## Crystals that contain phosphorus, calculated Debye temperature, Young's modulus and mean nearest-neighbour distance

This page collects calculated Debye temperature, Young's modulus and mean nearest-neighbour distance for 12 crystals that contain phosphorus. The calculations were carried out in UPET 0.3.1 at the PET-MAD-S 1.6+D3(BJ) level.

| crystal | structure | elastic Debye temperature (K) | Young's modulus (GPa) | mean nearest-neighbour distance (Å) |
|---|---|---|---|---|
| OsP2 | Pnnm | 572.74 | 398.56 | 2.26 |
| GaBPN | P3m1 | 730.81 | 276.05 | 1.77 |
| In3As2P | P3m1 | 241.42 | 66.88 | 2.59 |
| K4AgAuP2 | C2/m | 202.21 | 34.67 | 2.85 |
| Al5InP6 | C222 | 468.75 | 110.86 | 2.37 |
| InBPN | P3m1 | 459.13 | 148.36 | 1.81 |
| AlBPN | P3m1 | 922.17 | 289.95 | 1.77 |
| AlIn2As2P | Cm | 290.32 | 81.52 | 2.45 |
| AlGa3In2As5P | P1 | 308.19 | 91.94 | 2.45 |
| AlGaIn6Sb6P2 | Imm2 | 220.15 | 59.77 | 2.60 |
| GaAlP2 | P3m1 | 472.41 | 123.78 | 2.35 |
| AlTlAsP | P3m1 | 257.19 | 74.95 | 2.49 |

Crystals with a higher Debye temperature tend to have a higher Young's modulus as well. GaBPN and OsP2 go against this. Although the Debye temperature of GaBPN (730.81 K) is higher than that of OsP2 (572.74 K), a lower Young's modulus is obtained for GaBPN: 276.05 GPa against 398.56 GPa. The mean Debye temperature is 704.04 K for the 3 crystals that contain boron and 337.04 K for all others. For AlBPN, a Debye temperature of 922.17 K is calculated, which is the highest in the table. The lowest Debye temperature is that of K4AgAuP2, 202.21 K. The Debye temperature decreases at every step down the group in the series AlBPN 922.17 K, GaBPN 730.81 K, InBPN 459.13 K.